Calculated ionisation energy, electron affinity and band gap of films with (110) faces

The following table presents calculated values of the ionisation energy, electron affinity and band gap for 13 films with (110) faces. The calculations were performed in SIESTA 5.4.2 with WC. The calculations were performed on crystal structures that had first been relaxed with PBEsol.

```
crystal,crystal structure,film,ionisation energy (eV),electron affinity (eV),band gap (eV)
Mg3Zn2O5(110),I4/mmm,4.2 Å,4.646,2.63,2.014
HgSe(110),zinc blende,6.6 Å,5.317,4.35,0.972
ZrHfO4(110),I4_1/a,3.6 Å,6.073,2.42,3.649
In2AsP(110),–,"9 Å, P at the surface",5.072,4.07,1.000
TiPdSi(110),half-Heusler,4.1 Å,4.055,3.89,0.161
GaCuTe2(110),I-42d,8.5 Å,4.663,3.75,0.911
SiC(110),zinc blende,"10.8 Å, H-capped",5.103,3.39,1.715
ScPdSb(110),half-Heusler,4.4 Å,3.879,3.28,0.596
InAs(110),zinc blende,8.6 Å,4.895,3.94,0.960
MgSiAs2(110),I-42d,12.6 Å,5.169,4.20,0.972
SiGe(110),zinc blende,"5.9 Å, H-capped",4.677,3.13,1.543
AlAs(110),zinc blende,6.0 Å,5.277,5.06,0.220
SnC(110),zinc blende,"10.7 Å, H-capped",4.414,2.66,1.752
```

Among these crystals, the electron affinity is largest for AlAs(110) (5.06 eV) and smallest for ZrHfO4(110) (2.42 eV). On the whole, the band gap is smaller where the electron affinity is larger. In2AsP(110) departs from this tendency: its electron affinity is larger than that of ScPdSb(110) (4.07 eV against 3.28 eV), yet its band gap is larger (1.000 eV against 0.596 eV). The 4 crystals that contain arsenic have a mean electron affinity of 4.32 eV, against 3.28 eV for the remaining crystals.